Computed Fermi velocity and density of states near the Fermi level across crystals of space group R-3m

Using VASP with PBEsol+SOC, we computed the Fermi velocity and density of states near the Fermi level for a set of 7 crystals of space group R-3m, listed in the table that follows. We took structures that had already been relaxed with r2SCAN. The mean atomic mass in the table is not a calculated result but follows directly from each formula.

```
crystal  mean Fermi velocity (×10⁵ m/s)  mean atomic mass (u)  DOS within 0.2 eV of the Fermi level (states/eV per atom)
SiSn                               4.39                 73.40                                                      0.234
InCuSe2                            4.58                 84.08                                                      0.488
NbMo                               5.80                 94.43                                                      0.893
Si3C                               6.93                 24.07                                                      0.401
Si3Sn                              7.92                 50.74                                                      0.516
Si3Ge                              8.31                 39.22                                                      0.451
InAg                              11.42                111.34                                                      0.372
```

There is no clear link between the Fermi velocity and the density of states near the Fermi level in these results. Among these crystals, InAg has the highest Fermi velocity, at 11.42 ×10⁵ m/s, while SiSn has the lowest Fermi velocity, at 4.39 ×10⁵ m/s.